Tabulated net spin moments per atom for crystals with the spinel structure

Calculated values of the net spin moments per atom are given below for 9 crystals with the spinel structure. They were obtained with rSCAN, using VASP. Relaxation of the crystal structures had been carried out with PBEsol before the present calculations were made. It should be borne in mind that the mean atomic mass is determined by the chemical formula alone and was not calculated.

| crystal | net moment per atom (μB) | mean atomic mass (u) |
|---|---|---|
| Co2SiO4 | 0.9 | 29.99 |
| Cr2FeO4 | 0.3 | 31.98 |
| Cr2NiO4 | 0.6 | 32.38 |
| Cr2CoO4 | 0.4 | 32.42 |
| Cr2CuO4 | 0.7 | 33.08 |
| FeCo2O4 | 1.4 | 33.96 |
| ZnFe2O4 | 1.4 | 34.44 |
| GaFe2O4 | 1.3 | 35.06 |
| GeFe2O4 | 1.1 | 35.47 |

- As a rule, though not without exceptions, the crystals with the larger net spin moments per atom are also those with the higher mean atomic masses.
- An exception is provided by Co2SiO4 and Cr2CoO4. The net spin moment per atom is larger for Co2SiO4, at 0.9 μB compared with 0.4 μB, yet the mean atomic mass of Co2SiO4 is lower, at 29.99 u compared with 32.42 u.
- Averaged over the 4 crystals that contain chromium, the net spin moment per atom amounts to 0.5 μB. For the rest of the table the corresponding mean is 1.2 μB.